## Crystals of the WC type that contain nitrogen: calculated lattice parameter c and volume per atom

For 13 crystals of the WC type that contain nitrogen, the lattice parameter c and volume per atom were calculated with PBE using CP2K, and the results are given below.

| crystal | c (Å) | volume per atom (Å³) |
|---|---|---|
| YN | 3.05 | 14.909 |
| InN | 2.96 | 13.763 |
| ZrN | 2.93 | 12.585 |
| WN | 2.90 | 10.238 |
| TaN | 2.89 | 10.828 |
| HfN | 2.89 | 11.897 |
| NbN | 2.88 | 10.945 |
| MoN | 2.86 | 10.261 |
| ScN | 2.83 | 11.807 |
| VN | 2.65 | 8.617 |
| CrN | 2.59 | 8.082 |
| AlN | 2.58 | 9.026 |
| BN | 2.23 | 5.950 |

Most crystals with a larger lattice parameter c also show a larger volume per atom, although the pattern is not strict. Compare WN and ScN: the lattice parameter c is 2.90 Å for WN and 2.83 Å for ScN, yet the volume per atom of WN, 10.238 Å³, is smaller than that of ScN, 11.807 Å³.

The lattice parameter c ranges from 2.23 Å for BN to 3.05 Å for YN. The series VN 2.65 Å, NbN 2.88 Å, TaN 2.89 Å changes only one element, down its group, and the lattice parameter c increases each time.